The table below lists 13 crystals of space group P-6m2 with their minimum optical phonon frequency and volume per atom, all calculated with MACE-MPA-0 in MACE 0.3.16.

```
crystal     min. optical phonon at Γ (cm⁻¹)  volume per atom (Å³)
ScAl2Sb3                               62.7                24.154
CdAu2Ru2Ge                            -84.6                16.401
CoAg3                                  45.9                16.395
Al2Ga2Pd7                              21.7                15.920
Zn3Au                                  55.2                15.857
CoRe6Mo                                78.6                14.575
ScTi4AlN2                              59.8                14.176
BaCaMn2O6                            -169.9                13.475
Cr6CoMo                               -66.0                12.249
ZnGa2GeO6                              65.9                11.360
Nb2WCN2                                84.8                10.737
Nb3CrC2N2                             -80.4                10.726
CoBC                                 -166.4                 7.382
```

Of all the crystals listed, Nb2WCN2 has the highest minimum optical phonon frequency at 84.8 cm⁻¹, while BaCaMn2O6 has the lowest at -169.9 cm⁻¹. In this table there is no clear relation between the volume per atom and the minimum optical phonon frequency.

A negative entry in the phonon frequencies above marks an imaginary frequency. Where one appears, the structure is not stable as given.